### Computed values of elastic constant C13, elastic constant C44 and bulk modulus: crystals that contain gallium

Calculations with SevenNet-l3i5 in SevenNet gave the elastic constant C13, elastic constant C44 and bulk modulus shown here for 14 crystals that contain gallium. The mean atomic mass follows directly from the formula of each crystal and is not a result of the calculations.

| crystal | structure | mean atomic mass (u) | C13 (GPa) | C44 (GPa) | bulk modulus (GPa) |
|---|---|---|---|---|---|
| Y2GaN3 | P3m1 | 48.26 | 113.62 | 39 | 113.2 |
| Mg2AlGa3O8 | R-3m | 29.48 | 92.54 | 66 | 165.6 |
| Al4GaSb3P2 | R3m | 60.49 | 35.89 | 23 | 55.1 |
| Mg3GaInO6 | R3m | 32.13 | 84.87 | 50 | 127.6 |
| AlGaTeO6 | P-42_1m | 35.59 | 126.72 | 112 | 183.4 |
| MgGaInS4 | R3m | 48.16 | 51.59 | 22 | 65.3 |
| BaGa2Si2O8 | P-3 | 35.46 | 49.70 | 25 | 79.1 |
| NbGaC2 | P6_3mc | 46.66 | 168.79 | 62 | 210.9 |
| Al2GaF9 | P4/mmm | 24.56 | 38.43 | 47 | 119.7 |
| GaRu6Sn | P-6m2 | 99.36 | 214.36 | 11 | 244.2 |
| Al3GaS6 | R-3 | 34.30 | 31.73 | 21 | 70.3 |
| Mn3GaCo3Pb | P4mm | 77.32 | 82.26 | 97 | 83.9 |
| AlGa2Sb3 | I-4m2 | 88.62 | 23.21 | 21 | 31.5 |
| Ga2SbP | P-4m2 | 73.05 | 41.96 | 36 | 57.6 |

AlGa2Sb3 has the lowest bulk modulus in the table, at 31.5 GPa. The highest bulk modulus, 244.2 GPa, is found for GaRu6Sn. A higher bulk modulus mostly goes with a higher elastic constant C13 in this set. An exception is Al2GaF9: its bulk modulus is higher than that of MgGaInS4 (119.7 GPa against 65.3 GPa), but its elastic constant C13 is lower (38.43 GPa against 51.59 GPa). Mean bulk modulus: 48.1 GPa for the 3 crystals that contain antimony, 133.0 GPa for the rest. Not all of the crystals listed are necessarily obtainable, and calculations of this kind cannot decide this. Some exist only on paper.